# Crystals of space group P222_1, calculated lattice parameter b, formation energy and lattice parameter a

The lattice parameter b, formation energy and lattice parameter a of 8 crystals of space group P222_1 were calculated with HSE06 in VASP and are listed below.

| crystal | b (Å) | formation energy (eV/atom) | a (Å) |
|---|---|---|---|
| ScInCu2S4 | 11.2358 | -0.98 | 5.52 |
| Sc2CuAgS4 | 11.6098 | -1.30 | 5.61 |
| Li2ScInS4 | 11.2525 | -1.41 | 5.70 |
| AlGaAg2S4 | 10.4098 | -0.76 | 5.75 |
| ScInAu2S4 | 11.9983 | -0.75 | 5.83 |
| GeSnS4 | 9.4910 | -0.36 | 5.86 |
| ScInAg2S4 | 11.4565 | -0.91 | 5.88 |
| CaMgPb2P4 | 11.8294 | -0.20 | 6.23 |

CaMgPb2P4 has the largest lattice parameter a in the table, 6.23 Å, and ScInCu2S4 the smallest, 5.52 Å. In most cases, the crystal with the larger lattice parameter a also has the higher formation energy. This does not hold for Li2ScInS4 and ScInCu2S4. The lattice parameter a of Li2ScInS4, 5.70 Å, exceeds the 5.52 Å of ScInCu2S4, but the formation energy of Li2ScInS4 is lower: -1.41 eV/atom against -0.98 eV/atom. Average lattice parameter a of the 5 crystals that contain scandium: 5.71 Å. Of the others: 5.95 Å. The lattice parameter a of GeSnS4, 5.86 Å, is close to that of ScInAg2S4, 5.88 Å. Their formation energies, -0.36 eV/atom and -0.91 eV/atom, are not.